## Crystals that contain selenium, calculated Debye temperature, entropy at 298 K, linear thermal expansion coefficient at 300 K and maximum zone-centre phonon frequency without LO shift

The table holds Debye temperature, entropy at 298 K, linear thermal expansion coefficient at 300 K and maximum zone-centre phonon frequency without LO shift for 10 crystals that contain selenium. The values come from PBEsol calculations run in VASP.

| crystal | structure | elastic Debye temperature (K) | entropy at 298 K (J/(K·mol of atoms)) | linear thermal expansion at 300 K (×10⁻⁶/K) | max. phonon at Γ, no LO shift (cm⁻¹) |
|---|---|---|---|---|---|
| MgHgSe2 | P3m1 | 171.63 | 41.97 | 2.1 | 269.90 |
| MgHgSe2 | R3m | 174.82 | 41.35 | 3.3 | 269.89 |
| ZnCd2HgSe4 | P-4m2 | 186.53 | 43.22 | 4.3 | 204.10 |
| IrSbSe | P2_13 | 345.06 | 31.81 | 6.4 | 236.98 |
| Cu2HgSiSe4 | I-42m | 235.88 | 38.25 | 7.4 | 399.67 |
| ZrSe | WC type | 407.83 | 29.58 | 7.7 | 240.43 |
| SrSe | rock salt | 267.09 | 40.59 | 14.4 | 136.97 |
| CdSe | NiAs type | 164.10 | 46.26 | 20.1 | 157.33 |
| Na4SeS | P4/mmm | 307.98 | 34.33 | 25.5 | 239.07 |
| Rb2Se | antifluorite | 139.78 | 52.00 | 28.4 | 99.90 |

As a rule, a higher entropy at 298 K goes with a lower Debye temperature, though not in every case. Compare ZnCd2HgSe4 with MgHgSe2 (P3m1): entropy at 298 K 43.22 J/(K·mol of atoms) against 41.97 J/(K·mol of atoms), Debye temperature 186.53 K against 171.63 K. The entropy at 298 K of ZnCd2HgSe4 is higher, yet its Debye temperature is higher.

The 4 crystals that contain mercury have a mean Debye temperature of 192.22 K, the others one of 271.97 K. Debye temperature ranges from 139.78 K for Rb2Se to 407.83 K for ZrSe.